**Computed band gap, mean nearest-neighbour distance and density of crystals of space group Cmc2_1**

Listed here are 18 crystals of space group Cmc2_1 with their band gap, mean nearest-neighbour distance and density. These are calculated values, obtained with PBEsol in VASP 6.6.1, not measurements. The mean atomic mass needs no calculation of this kind, since it is fixed by the formula of each crystal.

\begin{tabular}{lrrrr}
\hline
crystal & mean atomic mass (u) & band gap (eV) & mean nearest-neighbour distance (Å) & density (g/cm³) \\
\hline
TiAl2O5 & 22.73 & 3.3 & 1.852 & 3.69 \\
Sc2AlN3 & 26.49 & 0.7 & 1.964 & 3.63 \\
Zn3SO2 & 43.37 & 1.3 & 2.039 & 5.17 \\
BaCuF4 & 46.14 & 0.0 & 2.085 & 5.46 \\
ZrWMoN3 & 68.84 & 0.0 & 2.170 & 10.82 \\
CoPt3Si4 & 94.56 & 0.0 & 2.340 & 11.20 \\
Zn3Se2S & 64.36 & 1.6 & 2.362 & 5.02 \\
Al3As2P & 43.63 & 1.7 & 2.399 & 3.28 \\
Mg2CdS3 & 42.87 & 2.6 & 2.456 & 3.06 \\
GeSnS2 & 63.86 & 0.6 & 2.470 & 4.78 \\
WSbP & 112.19 & 0.0 & 2.476 & 10.36 \\
Pb3IF5 & 93.72 & 3.1 & 2.487 & 7.90 \\
Al3SbAs2 & 58.76 & 1.4 & 2.496 & 3.92 \\
Pd2As & 95.92 & 0.0 & 2.514 & 10.53 \\
MgZn2Te3 & 89.64 & 1.5 & 2.654 & 5.01 \\
Li2La2Si2Pb & 79.30 & 0.0 & 2.769 & 5.86 \\
LiSnSb & 82.47 & 0.0 & 2.945 & 5.62 \\
BaPb2Sb2 & 159.05 & 0.0 & 3.094 & 7.60 \\
\hline
\end{tabular}

The density and the band gap tend to run in opposite directions here. Where the density is higher, the band gap is mostly smaller. Pb3IF5 and GeSnS2 show an exception. The density is higher for Pb3IF5 (7.90 g/cm³, against 4.78 g/cm³ for GeSnS2), yet the band gap of Pb3IF5 is larger: 3.1 eV against 0.6 eV.

With PBEsol, calculated band gaps tend to come out smaller than measured band gaps.